**Table of maximum gap near the Fermi level and maximum shift of a host atom for point defects in crystals that contain selenium**

This table holds calculated values of the maximum gap near the Fermi level and maximum shift of a host atom for 15 point defects in crystals that contain selenium. All calculations used r2SCAN and were run in VASP.

| crystal | crystal structure | defect | max. gap near the Fermi level (eV) | max. shift of a host atom (Å) |
|---|---|---|---|---|
| ScAl2GaSe6 | R3 | Xe interstitial, cell of 41 atoms | 0.72 | 2.97 |
| Zn2SeS | R3m | Se vacancy (site 1 of 2), cell of 31 atoms | 1.86 | 0.73 |
| Cd2SeS | R3m | Se vacancy (site 1 of 2), cell of 31 atoms | 1.38 | 0.71 |
| MgPb3Se4 | R-3m | Pb interstitial, cell of 33 atoms | 0.30 | 0.63 |
| Al4TeSeS2 | – | Te vacancy, sheet, cell of 31 atoms | 1.46 | 0.45 |
| TaCu3Se4 | P-43m | Se vacancy, cell of 31 atoms | 1.52 | 0.40 |
| Ga2SeS | – | Se vacancy, sheet, cell of 35 atoms | 1.26 | 0.34 |
| Pb3TeSe2 | Immm | Se-on-Pb antisite (site 1 of 2), cell of 30 atoms | 0.47 | 0.32 |
| Mg6TeSe3S2 | P3m1 | Se vacancy (site 3 of 3), cell of 47 atoms | 1.75 | 0.31 |
| MgPbTeSe | R3m | Li interstitial, cell of 29 atoms | 0.81 | 0.26 |
| Cd3TeSeS | P3m1 | Cd vacancy (next to 3 S and 1 Se), cell of 23 atoms | 1.20 | 0.22 |
| CdPbTeSe | R3m | Te-on-Se antisite, cell of 28 atoms | 0.28 | 0.11 |
| ZnCd3SeS3 | R3m | Se-on-S antisite, cell of 32 atoms | 1.50 | 0.10 |
| TiSn3SeS7 | Cm | Se-on-Sn antisite (next to 6 S), cell of 24 atoms | 0.74 | 0.09 |
| ThSeO | P4/nmm | Se vacancy, cell of 23 atoms | 1.64 | 0.07 |

We see no clear connection between the maximum shift of a host atom and the maximum gap near the Fermi level among these crystals. The mean maximum gap near the Fermi level is 0.47 eV among the 4 crystals that contain lead and 1.37 eV among all others.